Point defects in crystals that contain fluorine: maximum gap near the Fermi level and maximum atomic spin moment

The table lists the maximum gap near the Fermi level and maximum atomic spin moment of 12 point defects in crystals that contain fluorine, all calculated with PBEsol in Quantum ESPRESSO.

```
crystal  crystal structure                                                               defect  max. gap near the Fermi level (eV)  max. spin moment of an atom (μB)
Li6MgF8              Fm-3m                            F vacancy (6-fold site), cell of 29 atoms                               5.576                              0.02
LaOF                P4/nmm                                          F vacancy, cell of 23 atoms                               3.020                              0.04
BaSr3F8               R-3m                                           Na-doped, cell of 36 atoms                               6.700                              0.11
TlPF6                 R-3m                                           Pb-doped, cell of 32 atoms                               4.871                              0.37
SrHF                 I-4m2  O-doped, +0.75% biaxial strain in the (001) plane, cell of 24 atoms                               4.091                              0.42
MgF2                P3_121                                                              5.56% O                               3.974                              0.79
MgCdF4                Cmmm                     12.5% O, +1.5% biaxial strain in the (010) plane                               2.347                              0.82
NiPtF6                 R-3                                         Ni vacancy, cell of 31 atoms                               0.724                              1.65
Mg3NiF8               P2/m                                                              12.5% O                               2.678                              1.73
RbVF3     cubic perovskite                                            W-doped, cell of 40 atoms                               1.233                              2.20
CrF3                  R-3c                                                             12.5% Zn                               0.955                              2.29
MnNi3F8               P2/m                            F vacancy (site 4 of 4), cell of 23 atoms                               0.404                              4.00
```

The maximum gap near the Fermi level spans from 0.404 eV for the F vacancy in MnNi3F8 to 6.700 eV for Na-doped BaSr3F8. The table shows a tendency for the maximum gap near the Fermi level to drop as the maximum atomic spin moment rises. An exception appears between Pb-doped TlPF6 (maximum atomic spin moment 0.37 μB, maximum gap near the Fermi level 4.871 eV) and the F vacancy in LaOF (maximum atomic spin moment 0.04 μB, maximum gap near the Fermi level 3.020 eV). The maximum atomic spin moment is larger for Pb-doped TlPF6, but its maximum gap near the Fermi level is larger. Another exception appears for W-doped RbVF3 and the Ni vacancy in NiPtF6. The maximum atomic spin moment of W-doped RbVF3 is larger (2.20 μB against 1.65 μB), while its maximum gap near the Fermi level of 1.233 eV is larger than the 0.724 eV of the Ni vacancy in NiPtF6. Among the 3 crystals that contain nickel, the maximum gap near the Fermi level averages 1.269 eV. Outside this group the average is 3.641 eV.